Computed values for crystals of space group P2/m: mean nearest-neighbour distance and density

Below, 12 crystals of space group P2/m are compared by their mean nearest-neighbour distance and density, each calculated with PBE as implemented in GPAW.

| crystal | mean nearest-neighbour distance (Å) | density (g/cm³) |
|---|---|---|
| ZrCrAgS4 | 2.492 | 4.35 |
| Cs2InTlI4 | 3.665 | 4.36 |
| Li3AuB4C4 | 1.817 | 4.93 |
| BaLuAl4Ge4 | 2.662 | 5.15 |
| ZrCrAgSe4 | 2.630 | 5.72 |
| ZrCrAgTe4 | 2.825 | 6.37 |
| Ta2NbWS8 | 2.423 | 6.37 |
| RuMoTe2Se2 | 2.567 | 7.75 |
| Ru3WO8 | 1.944 | 7.81 |
| Fe2CoCu | 2.533 | 8.33 |
| RhRu | 2.679 | 12.15 |
| HfPd2PtGe2 | 2.661 | 12.18 |

At one end of the range sits HfPd2PtGe2, with a density of 12.18 g/cm³. At the other end is ZrCrAgS4, with 4.35 g/cm³. The density does not follow the mean nearest-neighbour distance in any clear way across this set.